**Computed Debye temperature, minimum optical phonon frequency and estimated Vickers hardness of crystals that contain phosphorus**

All 12 crystals that contain phosphorus in the table were run through UPET 0.3.1 with PET-MAD-S 1.6 to obtain their Debye temperature, minimum optical phonon frequency and estimated Vickers hardness.

| crystal | elastic Debye temperature (K) | min. optical phonon at Γ (cm⁻¹) | estimated Vickers hardness (GPa) |
|---|---|---|---|
| Al3Ga4P7 (R3m) | 458.15 | 46.00 | 7.27 |
| Al5As2P3 (C2) | 463.60 | 131.96 | 6.71 |
| In4AsP3 (P3m1) | 269.54 | 40.81 | 4.34 |
| Ga7AsP6 (R3m) | 402.26 | 41.61 | 7.27 |
| In4Sb3P (Pmm2) | 210.38 | 42.70 | 3.37 |
| GaBSbP (P3m1) | 424.94 | 84.41 | 9.09 |
| Al6BAs6P (Imm2) | 427.41 | 60.04 | 7.08 |
| In2AsP (I-42d) | 253.32 | 60.43 | 4.06 |
| Al5SbP4 (Imm2) | 450.90 | 73.73 | 6.32 |
| AlB3As2P2 (R3m) | 627.02 | 79.52 | 12.65 |
| Ga7As3P4 (R3) | 369.83 | 87.31 | 6.79 |
| B4As2PN (R3m) | 650.61 | 124.59 | 12.78 |

Of all entries, B4As2PN comes out with the highest Debye temperature (650.61 K) and In4Sb3P with the lowest Debye temperature (210.38 K). Crystals with a higher estimated Vickers hardness tend to have a higher Debye temperature as well, though not in every case.

Compared with Al5As2P3, GaBSbP has a higher estimated Vickers hardness, 9.09 GPa against 6.71 GPa, and nevertheless a lower Debye temperature, 424.94 K against 463.60 K. Mean Debye temperature: 244.41 K for the 3 crystals that contain indium, 474.97 K for all others.